CP2K 2026.2 calculations at the LDA level supplied the band gap and mean nearest-neighbour distance of the 10 crystals of space group Cm collected here. One column stands apart: the mean atomic mass follows from the composition, not from the calculations.

| crystal | band gap (eV) | mean nearest-neighbour distance (Å) | mean atomic mass (u) |
|---|---|---|---|
| GaIn3Bi2Sb2 | 0.0 | 2.74 | 134.46 |
| GaSb11 | 0.0 | 2.84 | 117.42 |
| In4I2BrCl | 0.8 | 3.04 | 103.55 |
| Co3Ni3Sn4Te2S2 | 0.0 | 2.33 | 81.93 |
| SiGe9Sn2 | 0.0 | 2.43 | 76.60 |
| Si5Ge2Sn3 | 0.0 | 2.42 | 64.18 |
| Ga2AsP | 1.0 | 2.36 | 61.34 |
| Mg2Zn3O5 | 1.5 | 1.96 | 32.47 |
| Al8Si2GeC3 | 0.0 | 2.12 | 27.19 |
| ScAlO3 | 3.1 | 1.87 | 23.99 |

A higher mean atomic mass generally goes with a larger mean nearest-neighbour distance here, although individual crystals may not follow it. GaIn3Bi2Sb2 and In4I2BrCl do not fit the pattern. The mean atomic mass of GaIn3Bi2Sb2, 134.46 u, is higher than that of In4I2BrCl, 103.55 u, but its mean nearest-neighbour distance is smaller: 2.74 Å versus 3.04 Å.

Co3Ni3Sn4Te2S2 and Si5Ge2Sn3 also go against the trend: Co3Ni3Sn4Te2S2 has the higher mean atomic mass, 81.93 u against 64.18 u, yet its mean nearest-neighbour distance is smaller than that of Si5Ge2Sn3, 2.33 Å against 2.42 Å. No other crystal in the table reaches the mean nearest-neighbour distance of In4I2BrCl, 3.04 Å, and none falls below that of ScAlO3, 1.87 Å.